Crystals of space group R3: elastic constant C44, elastic constant C12 and volume per atom

Calculations with MACE-MPA-0+D3(BJ) in MACE provide the elastic constant C44, elastic constant C12 and volume per atom of the 7 crystals of space group R3 shown in the table below.

```
crystal,C44 (GPa),C12 (GPa),volume per atom (Å³)
NaLiTaNbSe6,0.72,32.82,22.6
HfCdCl6,5.22,14.36,27.0
Cd2SiSnO6,26.82,139.10,11.9
Li2TaAsO6,28.67,99.68,10.4
LaSc2RuO6,46.13,119.63,12.6
LaSc2BiO6,61.44,124.24,13.7
Ti2AlCuO6,68.03,189.24,9.9
```

The volume per atom is largest for HfCdCl6, at 27.0 Å³, and smallest for Ti2AlCuO6, at 9.9 Å³. Crystals with a larger volume per atom tend, on the whole, to have a lower elastic constant C12. LaSc2BiO6 departs from this trend. Its volume per atom is larger than that of Li2TaAsO6 (13.7 Å³ against 10.4 Å³), yet its elastic constant C12 is higher (124.24 GPa against 99.68 GPa).